Volume per atom and formation energy computed for a set of crystals that contain barium

We calculated the volume per atom and formation energy of 16 crystals that contain barium with SevenNet-0. The runs were done in SevenNet. The table below collects the results. The calculations do not produce the mean atomic mass. We obtain it from the formula of each crystal.

| crystal | structure | volume per atom (Å³) | mean atomic mass (u) | formation energy (eV/atom) |
|---|---|---|---|---|
| Ba2Si3Ge | C222 | 26.87 | 72 | -0.44 |
| BaLiH3 | cubic perovskite | 12.88 | 29 | -0.56 |
| BaFe2P2 | I4/mmm | 18.04 | 62 | -0.89 |
| BaCu2O2 | I4_1/amd | 16.99 | 59 | -1.38 |
| BaSrPb2O6 | Imm2 | 16.00 | 74 | -1.75 |
| Ba3PbO4 | Amm2 | 21.55 | 85 | -2.24 |
| Ba2TaBiO6 | C2/m | 16.24 | 76 | -2.59 |
| BaCaNb2O6 | Amm2 | 13.88 | 46 | -2.75 |
| BaCaTi4Pb2O12 | Amm2 | 13.92 | 49 | -2.76 |
| Ba3SrZr2Nb2O12 | I4mm | 14.76 | 53 | -3.01 |
| Ba2NdNbO6 | C2/m | 16.38 | 61 | -3.01 |
| BaCaTi2O6 | Fm-3m | 12.47 | 37 | -3.11 |
| BaTiO3 | P4mm | 13.58 | 47 | -3.14 |
| Ba2SrTi3O9 | Cmmm | 12.85 | 43 | -3.14 |
| Ba3HfTi2O9 | Pmm2 | 13.98 | 55 | -3.23 |
| BaSrHfTiO6 | I-4 | 13.56 | 55 | -3.28 |

The volume per atom reaches its maximum of 26.87 Å³ for Ba2Si3Ge. Its minimum, 12.47 Å³, belongs to BaCaTi2O6. In most cases, the crystals with a larger volume per atom also have a higher mean atomic mass. BaFe2P2 and Ba2TaBiO6 form an exception. BaFe2P2 leads in volume per atom, with 18.04 Å³ against 16.24 Å³. Its mean atomic mass is lower nonetheless, with 62 u against 76 u. For the 13 crystals that contain oxygen, the volume per atom averages 15.09 Å³. For the others, it averages 19.26 Å³.